This table gathers calculated values of the formation energy and net spin moment per atom for 16 crystals that contain palladium. All of them come from PBE calculations run in VASP.

\begin{tabular}{lrr}
\hline
crystal & formation energy (eV/atom) & net moment per atom (μB) \\
\hline
GdPdRuSi2 (I-4m2) & -0.896 & 1.4 \\
EuPdRuAs2 (P4/nmm) & -0.737 & 1.4 \\
La2Al6NiPd (P4mm) & -0.634 & 0.0 \\
Mn4Pd7Ge6 (Im-3m) & -0.271 & 1.0 \\
HfFePd (P-62c) & -0.250 & 0.7 \\
MnPdPt2 (P4mm) & -0.175 & 1.0 \\
Fe4Cu17Pd7 (P4/mmm) & -0.062 & 0.4 \\
Fe2Ni8PdPt (Pm) & -0.058 & 0.9 \\
MnPd (NiAs type) & -0.015 & 2.1 \\
Fe2Ni3Pd2Ir (Pmm2) & -0.006 & 1.2 \\
Cr5Pd15C (P4/mmm) & 0.010 & 0.8 \\
MnFe2Co2NiPdPt (R3m) & 0.059 & 1.7 \\
Ni4Pd (R-3m) & 0.063 & 0.6 \\
FeCoNiPd (R3m) & 0.068 & 1.3 \\
Co3Ni3Pd2 (Pm) & 0.078 & 1.0 \\
Co2Ag3PdSn2 (Pm) & 0.090 & 0.4 \\
\hline
\end{tabular}

Looking at the net spin moment per atom column, MnPd stands at the top with 2.1 μB, whereas La2Al6NiPd, at 0.0 μB, has the smallest net spin moment per atom of the table. No clear connection between the net spin moment per atom and the formation energy can be seen in these results.